**Ionisation energy, minimum direct gap and electron affinity of films with (11-20) faces**

We calculated the ionisation energy, minimum direct gap and electron affinity of 9 films with (11-20) faces. The method was PBEsol. The calculations ran in VASP.

```
crystal           crystal structure                    film  ionisation energy (eV)  minimum direct gap (eV)  electron affinity (eV)
LiNbO3(11-20)                   R-3                  10.4 Å                     7.1                    3.767                   3.391
LiAlO2(11-20)                  R-3m                   7.0 Å                     5.7                    3.278                   2.385
LaLuO3(11-20)                  P3m1                   5.6 Å                     4.0                    2.880                   1.443
Zn2CdHgS4(11-20)               P3m1                   9.8 Å                     5.8                    1.559                   4.227
ZnHgS2(11-20)                  P3m1                   7.9 Å                     5.9                    1.544                   4.376
Zn3Hg2S5(11-20)                   –   8 Å, S at the surface                     5.9                    1.517                   4.364
HgGeS(11-20)                      –  9 Å, Ge at the surface                     4.9                    0.936                   4.367
ZnCdO2(11-20)                  P3m1                   6.7 Å                     5.9                    0.910                   4.946
MgPbO3(11-20)                   R3c                   5.4 Å                     6.8                    0.893                   5.938
```

MgPbO3(11-20) has the largest electron affinity, with 5.938 eV. LaLuO3(11-20) has the smallest, with 1.443 eV. As a rule, a larger electron affinity goes with a smaller minimum direct gap in this table. The tendency does not hold for LiNbO3(11-20) and LaLuO3(11-20). The electron affinity of LiNbO3(11-20) is 3.391 eV, that of LaLuO3(11-20) is 1.443 eV. The minimum direct gap of LiNbO3(11-20) is 3.767 eV, that of LaLuO3(11-20) is 2.880 eV, so it is larger for LiNbO3(11-20).